# Table of change in volume per atom and distance to the site's neighbours for point defects in crystals that contain tin

This report covers 17 point defects in crystals that contain tin. Their change in volume per atom and distance to the site's neighbours were obtained from PBEsol calculations carried out with VASP.

```
crystal,crystal structure,defect,change in volume (%),mean distance to neighbours (Å)
Ge2SnTe2Se,P3m1,25% B,-5.9,2.77
ZnSnO3,R3c,"Al-doped, cell of 40 atoms",-2.2,1.96
SiGe2Sn3N8,Pm,11.1% V,-1.3,1.84
Si5Ge6Sn,Pmm2,"P-doped, cell of 24 atoms",-0.9,2.45
SnPbTe2,P4/mmm,"Se-doped, cell of 32 atoms",-0.9,3.09
Sn2TeSe,R-3m,"In-doped, cell of 28 atoms",-0.4,3.05
Si5Sn3,P3m1,"P-doped, cell of 32 atoms",-0.4,2.51
MgSnAs2,I-42d,"Ga-doped, cell of 32 atoms",-0.4,2.49
Si7Ge3Sn2,P3m1,"P-doped, cell of 36 atoms",-0.3,2.46
CdSnSb2,I-42d,"12.5% In, +0.75% biaxial strain in the (001) plane",-0.3,2.81
Si4GeSn,P3m1,4.17% P,-0.2,2.48
HfSnO4,Cmmm,"6.25% N, −0.8% biaxial strain in the (010) plane",0.1,2.10
MnAuSn,half-Heusler,12.5% Zn,0.2,2.70
SiSn,R3m,"Sb-doped, cell of 30 atoms",0.8,2.71
Ca2SnP2Cl2,Pm,12.5% Si,0.9,2.44
ZnSnAs2,R3m,"Te-doped, cell of 28 atoms",2.5,2.71
Pt2Sn3,P6_3/mmc,16.7% Bi,2.8,2.93
```

The distance to the site's neighbours does not follow the change in volume per atom in any clear way across these crystals. The 3 crystals that contain tellurium have a mean change in volume per atom of −2.4 %, the others one of 0.1 %. Among these crystals, Ge2SnTe2Se with 25% B has the smallest change in volume per atom, −5.9 %, while Pt2Sn3 with 16.7% Bi has the largest change in volume per atom, 2.8 %.